The following entries cover 9 crystals that contain hydrogen. Their band gaps are calculated values, obtained with LDA in CP2K 2026.2. Structural relaxation had been carried out earlier with PBE+D3(BJ). Unlike the other columns, the mean atomic mass comes from the formula rather than from the calculations.

```
crystal          mean atomic mass (u)  band gap (eV)
Mg2H2O3 (P-3m1)                  14.1            3.9
Mg4H2O5 (P-3m1)                  16.3            4.2
AgAsH4O4 (P2/m)                  25.1            0.8
YAgH4O4 (P2/m)                   26.5            1.3
ScHS2 (Cmc2_1)                   27.5            0.9
InAgH4O4 (P2/m)                  29.1            0.2
AgSbH4O4 (P2/m)                  29.8            0.6
In2HSe2I (Pmm2)                  85.9            0.0
La2HSe2I (Pmm2)                  93.9            0.0
```

- A mean band gap of 1.8 eV is found for the 6 crystals that contain oxygen, and one of 0.3 eV for the remainder.
- As a rule, though not without exceptions, the crystals whose band gap is larger have the lower mean atomic mass.
- The tendency does not hold for Mg4H2O5 and Mg2H2O3. With a band gap of 4.2 eV, Mg4H2O5 exceeds Mg2H2O3 (3.9 eV), while its mean atomic mass of 16.3 u is higher than the 14.1 u of Mg2H2O3.